### Young's modulus, bulk modulus and lattice parameter c for a set of crystals of space group P2/m that contain antimony

This table summarizes calculated values of Young's modulus, bulk modulus and lattice parameter c for 6 crystals of space group P2/m that contain antimony. Each value comes from SevenNet-l3i5, as implemented in SevenNet.

```
crystal     Young's modulus (GPa)  bulk modulus (GPa)  c (Å)
AlAuSb4O12                  87.77                 132  5.258
AlCuSb4O12                 135.87                 133  5.199
MnCoSb4                     66.57                  58  6.549
Fe3NiSb4                   110.36                 116  6.826
AlAgSb4O12                 120.99                 125  5.264
Mn3FeSb4                    79.58                  46  7.000
```

In most cases, a crystal with a larger lattice parameter c than another has a lower bulk modulus. Among the departures from this tendency is Fe3NiSb4. Its lattice parameter c of 6.826 Å exceeds the 6.549 Å of MnCoSb4, whereas its bulk modulus (116 GPa) is higher than the 58 GPa found for MnCoSb4. When one element is replaced by the next down its group of the periodic table, the lattice parameter c does not change in one direction throughout: AlCuSb4O12 5.199 Å, AlAgSb4O12 5.264 Å, AlAuSb4O12 5.258 Å. Of all entries, Mn3FeSb4 shows the largest lattice parameter c and AlCuSb4O12 the smallest.